## A table of formation energy, density of states near the Fermi level, maximum atomic spin moment and mean nearest-neighbour distance for crystals that contain hafnium

Here we summarize PBE calculations in the unnamed plane-wave code of the formation energy, density of states near the Fermi level, maximum atomic spin moment and mean nearest-neighbour distance for 8 crystals that contain hafnium. These calculations do not settle whether each crystal can be made. A few of them have so far been described only on paper.

```json
[
  {"crystal": "SmHfSi", "structure": "I4/mmm", "formation energy (eV/atom)": -0.490, "DOS within 0.2 eV of the Fermi level (states/eV per atom)": 3.083, "max. spin moment of an atom (μB)": 5.69, "mean nearest-neighbour distance (Å)": 2.939},
  {"crystal": "HfRuPb2O6", "structure": "P4/mmm", "formation energy (eV/atom)": -1.674, "DOS within 0.2 eV of the Fermi level (states/eV per atom)": 0.302, "max. spin moment of an atom (μB)": 1.06, "mean nearest-neighbour distance (Å)": 2.182},
  {"crystal": "KHf2RuO6", "structure": "C2/m", "formation energy (eV/atom)": -2.325, "DOS within 0.2 eV of the Fermi level (states/eV per atom)": 0.398, "max. spin moment of an atom (μB)": 0.59, "mean nearest-neighbour distance (Å)": 2.068},
  {"crystal": "BaHfFe2O6", "structure": "P4/mmm", "formation energy (eV/atom)": -1.894, "DOS within 0.2 eV of the Fermi level (states/eV per atom)": 0.588, "max. spin moment of an atom (μB)": 2.24, "mean nearest-neighbour distance (Å)": 2.041},
  {"crystal": "BaHfTi2O6", "structure": "R32", "formation energy (eV/atom)": -2.832, "DOS within 0.2 eV of the Fermi level (states/eV per atom)": 0.366, "max. spin moment of an atom (μB)": 0.52, "mean nearest-neighbour distance (Å)": 2.040},
  {"crystal": "HfTi2PbO6", "structure": "R32", "formation energy (eV/atom)": -2.455, "DOS within 0.2 eV of the Fermi level (states/eV per atom)": 0.449, "max. spin moment of an atom (μB)": 0.50, "mean nearest-neighbour distance (Å)": 2.037},
  {"crystal": "SrHfTi2O6", "structure": "R32", "formation energy (eV/atom)": -2.891, "DOS within 0.2 eV of the Fermi level (states/eV per atom)": 0.391, "max. spin moment of an atom (μB)": 0.49, "mean nearest-neighbour distance (Å)": 2.027},
  {"crystal": "HfCdCu2O4", "structure": "P-3m1", "formation energy (eV/atom)": -1.343, "DOS within 0.2 eV of the Fermi level (states/eV per atom)": 0.438, "max. spin moment of an atom (μB)": 0.04, "mean nearest-neighbour distance (Å)": 1.907}
]
```

The maximum atomic spin moment spans from 0.04 μB for HfCdCu2O4 to 5.69 μB for SmHfSi. The mean nearest-neighbour distance and the maximum atomic spin moment tend to move in the same direction here, so crystals with a larger mean nearest-neighbour distance generally have a larger maximum atomic spin moment. Compare HfRuPb2O6 and BaHfFe2O6. The mean nearest-neighbour distance is larger for HfRuPb2O6 (2.182 Å against 2.041 Å), but the maximum atomic spin moment of HfRuPb2O6 is smaller (1.06 μB against 2.24 μB), contrary to the trend.